Listed below are the surface energy and mean nearest-neighbour distance of 18 films that contain oxygen, as calculated with MACE-MPA-0 in MACE.

| crystal | crystal structure | film | surface energy (J/m²) | mean nearest-neighbour distance (Å) |
|---|---|---|---|---|
| ZnCdO2(11-20) | P3m1 | 8.4 Å | 0.600 | 2.01 |
| LaAlO3(100) | I4/mcm | 5.4 Å | 1.014 | 1.96 |
| Hf2N2O(100) | C2/m | 11.1 Å | 1.544 | 2.09 |
| La2O3(11-20) | P-3m1 | 7.8 Å | 0.988 | 2.31 |
| TiO2(10-11) | P3_121 | 3.9 Å | 0.492 | 1.87 |
| ZrO2(001) | P2_1/c | 7.8 Å | 1.033 | 2.02 |
| Cu2O(111) | Pn-3m | 4.8 Å | 0.758 | 1.85 |
| NbGaO4(001) | P2/c | 7.4 Å | 1.023 | 1.92 |
| HfGeO4(001) | I4_1/a | 8.0 Å | 0.892 | 1.85 |
| Ag2O3(010) | Fdd2 | 9.7 Å | 0.791 | 2.01 |
| Cs2O(11-20) | R-3m | 8.5 Å | 0.150 | 2.68 |
| OsO2(100) | rutile | 11.2 Å | 1.751 | 1.95 |
| Gd2CuO4(100) | I4/mmm | 5.8 Å | 1.171 | 2.10 |
| Ga2CO(11-20) | R3m | 9.9 Å | 0.790 | 1.94 |
| HfSnO4(100) | Cmmm | 10.3 Å | 0.947 | 2.05 |
| NaLaSeO(11-20) | R3m | 8.0 Å | 0.458 | 2.39 |
| HfO2(010) | P2_1/c | 10.3 Å | 2.381 | 2.04 |
| PbO2(001) | rutile | 3.4 Å | 0.675 | 2.12 |

In this table, the surface energy and the mean nearest-neighbour distance show no clear relation.